Computed volume per atom and density of crystals of three elements

This table covers 11 crystals of three elements. The columns give volume per atom and density, calculated with MACE-MPA-0 using MACE 0.3.16. No calculation was needed for the mean atomic mass. The formula gives it.

```
crystal          structure  volume per atom (Å³)  density (g/cm³)  mean atomic mass (u)
Ga2CdSe4               I-4                 27.28            4.937                 81.11
Fe4Co3Pd             Im-3m                 12.30            8.550                 63.32
CrAgS2                 R3m                 18.77            4.955                 56.00
WMoB4               P6_3mc                  9.32            9.591                 53.84
CeZr3O8              Pm-3m                 11.96            6.270                 45.15
NbRuO4              Pmn2_1                 11.75            6.074                 43.00
Co3PdSi8              Cmmm                 13.66            5.146                 42.32
YNbO4                 C2/m                 15.89            4.281                 40.97
CaZrO3    cubic perovskite                 14.41            4.133                 35.86
AsPO5                   Cc                 15.26            2.890                 26.56
AlBP2                 P3m1                 15.95            2.597                 24.93
```

The density ranges from 2.597 g/cm³ for AlBP2 to 9.591 g/cm³ for WMoB4. The density and the volume per atom tend to move in opposite directions. The tendency does not hold for Ga2CdSe4 and AsPO5. Ga2CdSe4 has a higher density (4.937 g/cm³ vs. 2.890 g/cm³). Its volume per atom is nonetheless larger (27.28 Å³ vs. 15.26 Å³). Despite its larger volume per atom, Ga2CdSe4 has the higher density. Its mean atomic mass is 81.11 u, while that of AsPO5 is 26.56 u. The heavier atoms outweigh the extra volume. A similar density does not mean a similar volume per atom. Ga2CdSe4 and CrAgS2 have 4.937 g/cm³ and 4.955 g/cm³, but 27.28 Å³ and 18.77 Å³.